The outward shift of the neighbours and maximum shift of a host atom of 9 point defects in crystals that contain tungsten were computed at the r2SCAN+D3(BJ) level with VASP. The table below collects the results.

```
crystal     crystal structure                                                     defect  mean outward shift of neighbours (Å)  max. shift of a host atom (Å)
WSeS                    P-3m1                  S vacancy (site 2 of 2), cell of 35 atoms                                 −0.03                           0.05
WMo3S8                   Pmm2           W-on-Mo antisite (site 2 of 3), cell of 24 atoms                                  0.00                           0.01
WMoTeSe3                 P3m1                                W vacancy, cell of 23 atoms                                  0.00                           0.07
W2TeSeS2                 P3m1         W vacancy (next to 3 S and 3 Se), cell of 23 atoms                                  0.01                           0.14
ReWMo2S8                 Pmm2           S-on-Mo antisite (site 1 of 2), cell of 24 atoms                                  0.03                           0.12
WMoSe2S2                 P3m1        Mo vacancy (next to 3 S and 3 Se), cell of 35 atoms                                  0.04                           0.17
ZrWSeS3                  P3m1                         Zr-on-W antisite, cell of 24 atoms                                  0.09                           0.14
W2Mo2Se3S5               P3m1                 Mo vacancy (site 1 of 2), cell of 35 atoms                                  0.09                           0.17
W2TeSe2S                 P3m1  Se-on-W antisite (next to 3 S and 3 Se), cell of 24 atoms                                  0.10                           0.17
```

Crystals with a larger maximum shift of a host atom mostly had a larger outward shift of the neighbours as well. One exception was the Mo vacancy in WMoSe2S2: its maximum shift of a host atom was larger than that of the Zr-on-W antisite in ZrWSeS3 (0.17 Å against 0.14 Å), yet its outward shift of the neighbours was smaller (0.04 Å against 0.09 Å).